## Band gap, effective electron mass and effective hole mass computed for a set of crystals that contain tellurium

Calculations with LDA in FLEUR gave the band gap, effective electron mass and effective hole mass of the 8 crystals that contain tellurium listed here. Structural relaxation had been done earlier with PBE, and those structures were used as input. Unlike the other columns, the mean atomic mass was obtained from the formula alone. The calculations did not settle whether every crystal listed can be made. Some are known only on paper.

```
crystal            mean atomic mass (u)  band gap (eV)  electron mass (mₑ)  hole mass (mₑ)
Tl3SbTe3 (R3m)                   159.67           0.49                0.19           0.812
TlBiTeSe (C2/m)                  154.98           0.30                0.09           0.163
AlGaAg2Te4 (I-4)                 102.86           0.37                0.05           0.113
MgCd2TeSe2 (P3m1)                 89.11           0.43                0.06           0.208
MgZnTe2 (P-4m2)                   86.22           1.27                0.11           0.257
KLaTeS (R3m)                      84.42           1.64                0.69           0.605
Zn4TeSe2S (I-4)                   72.39           0.92                0.08           0.198
KScTeS (R3m)                      60.93           0.65                0.69           0.327
```

Tl3SbTe3 had the largest effective hole mass in the table (0.812 mₑ), and AlGaAg2Te4 had the smallest effective hole mass (0.113 mₑ). Crystals with a larger effective hole mass mostly had a larger effective electron mass as well. MgCd2TeSe2 was an exception when compared with TlBiTeSe. Its effective hole mass was larger, 0.208 mₑ against 0.163 mₑ, and yet its effective electron mass was smaller, 0.06 mₑ against 0.09 mₑ. Of the entries, 3 contain selenium. Their mean effective hole mass was 0.190 mₑ, compared with 0.423 mₑ for the others.